Computed band gaps for crystals of space group P2_1/c that contain oxygen

Calculated band gaps for 11 crystals of space group P2_1/c that contain oxygen follow. Method: PBE, program: GPAW. Unlike the other columns, mean atomic mass is fixed by the formula. PBE usually underestimates band gaps compared with measurement.

| crystal | band gap (eV) | mean atomic mass (u) |
|---|---|---|
| ZnAg2O2 | 0.000 | 63 |
| TaMoO4 | 0.000 | 57 |
| K2Mn2O3 | 0.000 | 34 |
| TaPO | 0.000 | 76 |
| CrSe2O6 | 0.000 | 34 |
| Pb2O3 | 1.074 | 92 |
| Sn2O3 | 1.249 | 57 |
| Ge2O3 | 1.804 | 39 |
| Y2ZrCdO6 | 2.014 | 48 |
| WPbO4 | 2.597 | 76 |
| La2MgTiO6 | 3.228 | 45 |

In this set, mean atomic mass does not follow band gap in any clear way.